**Calculated densities of states near the Fermi level of crystals that contain cadmium**

This table gives calculated densities of states near the Fermi level for 13 crystals that contain cadmium. The method is LDA, and the calculations were done in SIESTA. Before these calculations, the structures had been relaxed with r2SCAN. The mean atomic mass is taken from the formula of each crystal. It is not a result of the calculations.

```json
[
  {"crystal": "Nb2Cd3As4 (P-43m)", "mean atomic mass (u)": 91.41, "DOS within 0.2 eV of the Fermi level (states/eV per atom)": 0.71},
  {"crystal": "Cd3Bi2 (Pn-3m)", "mean atomic mass (u)": 151.04, "DOS within 0.2 eV of the Fermi level (states/eV per atom)": 0.42},
  {"crystal": "BaCd3O4 (Cmmm)", "mean atomic mass (u)": 67.32, "DOS within 0.2 eV of the Fermi level (states/eV per atom)": 0.14},
  {"crystal": "CdIr4 (R-3m)", "mean atomic mass (u)": 176.26, "DOS within 0.2 eV of the Fermi level (states/eV per atom)": 0.92},
  {"crystal": "Nb2Cd3Bi4 (P-43m)", "mean atomic mass (u)": 151.00, "DOS within 0.2 eV of the Fermi level (states/eV per atom)": 0.84},
  {"crystal": "CdSnTeS (R3m)", "mean atomic mass (u)": 97.69, "DOS within 0.2 eV of the Fermi level (states/eV per atom)": 0.09},
  {"crystal": "CdSn2As2 (R-3m)", "mean atomic mass (u)": 99.93, "DOS within 0.2 eV of the Fermi level (states/eV per atom)": 0.29},
  {"crystal": "Nb2Cd3Sb4 (P-43m)", "mean atomic mass (u)": 112.23, "DOS within 0.2 eV of the Fermi level (states/eV per atom)": 0.79},
  {"crystal": "ZnCdO2 (I4_1/amd)", "mean atomic mass (u)": 52.45, "DOS within 0.2 eV of the Fermi level (states/eV per atom)": 0.11},
  {"crystal": "YCd2PC (P4mm)", "mean atomic mass (u)": 71.34, "DOS within 0.2 eV of the Fermi level (states/eV per atom)": 0.13},
  {"crystal": "Nb2Cd3P4 (P-43m)", "mean atomic mass (u)": 71.88, "DOS within 0.2 eV of the Fermi level (states/eV per atom)": 0.67},
  {"crystal": "Cd3SiO (Imma)", "mean atomic mass (u)": 76.26, "DOS within 0.2 eV of the Fermi level (states/eV per atom)": 0.20},
  {"crystal": "CaCdPb (P-62m)", "mean atomic mass (u)": 119.90, "DOS within 0.2 eV of the Fermi level (states/eV per atom)": 0.22}
]
```

Among these crystals, CdIr4 has the highest density of states near the Fermi level (0.92 states/eV per atom) and CdSnTeS the lowest density of states near the Fermi level (0.09 states/eV per atom). As a rule here, the mean atomic mass is higher in crystals whose density of states near the Fermi level is higher. Compare Nb2Cd3As4 with CaCdPb. With 0.71 states/eV per atom against 0.22 states/eV per atom, Nb2Cd3As4 has the higher density of states near the Fermi level. Its mean atomic mass, however, is lower, at 91.41 u against 119.90 u. Replacing one element by the next one down its group raises the density of states near the Fermi level each time: Nb2Cd3P4 0.67 states/eV per atom, Nb2Cd3As4 0.71 states/eV per atom, Nb2Cd3Sb4 0.79 states/eV per atom, Nb2Cd3Bi4 0.84 states/eV per atom. Of the crystals listed, 4 contain niobium. Their mean density of states near the Fermi level is 0.75 states/eV per atom, while the remaining crystals average 0.28 states/eV per atom.